The band gaps of 7 crystals of space group P1 were calculated with LDA by means of VASP 6.6.1. The values are reported in the table below. No calculation enters the mean atomic mass, which is fixed by the formula of each crystal.

```
crystal  band gap (eV)  mean atomic mass (u)
H                  8.4                     1
H3CCl              3.9                    10
Si                 0.0                    28
AlN                3.8                    20
TiSi16             0.0                    29
CsCaH3             2.0                    35
PtSn2              0.0                   144
```

Of the crystals listed, 3 contain hydrogen. Their mean band gap is 4.8 eV, against 0.9 eV for the others. The band gap and the mean atomic mass are broadly related in the opposite sense, a larger band gap usually going with a lower mean atomic mass. An exception is provided by CsCaH3 and Si. The band gap is larger for CsCaH3, at 2.0 eV compared with 0.0 eV, yet the mean atomic mass of CsCaH3 is higher, at 35 u compared with 28 u.